For 19 point defects in crystals that contain silicon, the defect formation energy, maximum shift of a host atom and outward shift of the neighbours were calculated with PET-OMat-S, using UPET 0.3.1, and are listed below.

| crystal | crystal structure | defect | defect formation energy (eV) | max. shift of a host atom (Å) | mean outward shift of neighbours (Å) |
|---|---|---|---|---|---|
| Ni6SiGe | P4/mmm | Ni-on-Ge antisite, cell of 32 atoms | 1.54 | 0.03 | −0.012 |
| Y3Si2I | P-3m1 | Si vacancy, cell of 23 atoms | 1.81 | 0.07 | 0.017 |
| Pt4Si3Ge3 | P-6m2 | Ge vacancy (6-fold site), cell of 29 atoms | 1.23 | 0.09 | 0.055 |
| HfTi3Si4 | Pm | Si vacancy (site 4 of 4), cell of 31 atoms | 2.38 | 0.11 | −0.025 |
| NiSi2 | fluorite | Ni-on-Si antisite, cell of 24 atoms | −0.90 | 0.12 | 0.102 |
| Si6GeSn | P-42m | Sn-on-Ge antisite, cell of 32 atoms | 0.36 | 0.14 | 0.138 |
| Si2Ge5Sn | P3m1 | Sn-on-Ge antisite (next to 4 Si), cell of 32 atoms | 0.28 | 0.14 | 0.113 |
| GdPdRuSi2 | I-4m2 | Pd-on-Si antisite, cell of 25 atoms | 1.19 | 0.15 | 0.088 |
| SiSnC2 | P3m1 | Sn vacancy (site 3 of 3), cell of 35 atoms | 5.26 | 0.18 | −0.019 |
| ZrHfTi2Si8 | C222 | Zr-on-Si antisite (next to 2 Hf, 5 Si, 2 Ti and 1 Zr), cell of 36 atoms | 0.85 | 0.21 | 0.076 |
| NiPdSiGe | Pm | Ge-on-Pd antisite (site 1 of 2), cell of 32 atoms | 2.41 | 0.24 | 0.070 |
| Si5Ge3 | Amm2 | Si vacancy (site 2 of 4), cell of 31 atoms | 2.90 | 0.32 | −0.279 |
| Si6GeC5 | Cm | Ge-on-C antisite (site 1 of 5), cell of 24 atoms | 2.87 | 0.32 | 0.285 |
| ZnSiN2 | R-3m | N vacancy, cell of 27 atoms | 2.67 | 0.34 | 0.150 |
| Zn2SiO4 | I-42d | Si vacancy, cell of 27 atoms | 14.20 | 0.37 | 0.222 |
| Si2GeC | R3m | Ge-on-C antisite, +0.5% biaxial strain in the (0001) plane, cell of 28 atoms | −0.70 | 0.39 | 0.342 |
| Zr2TiPtSi4 | Pm | Zr vacancy (14-fold site), cell of 31 atoms | 3.17 | 0.40 | −0.025 |
| MgCuSi | P-62m | Si vacancy (next to 6 Cu and 3 Mg), cell of 26 atoms | 0.32 | 0.51 | −0.076 |
| Ti2TaVSi4 | Pmm2 | Ta vacancy, cell of 31 atoms | 1.55 | 0.64 | −0.020 |

The maximum shift of a host atom and the defect formation energy appear unrelated in these data.

The energies listed are for neutral defects, taking the pure elements as the source and sink of atoms.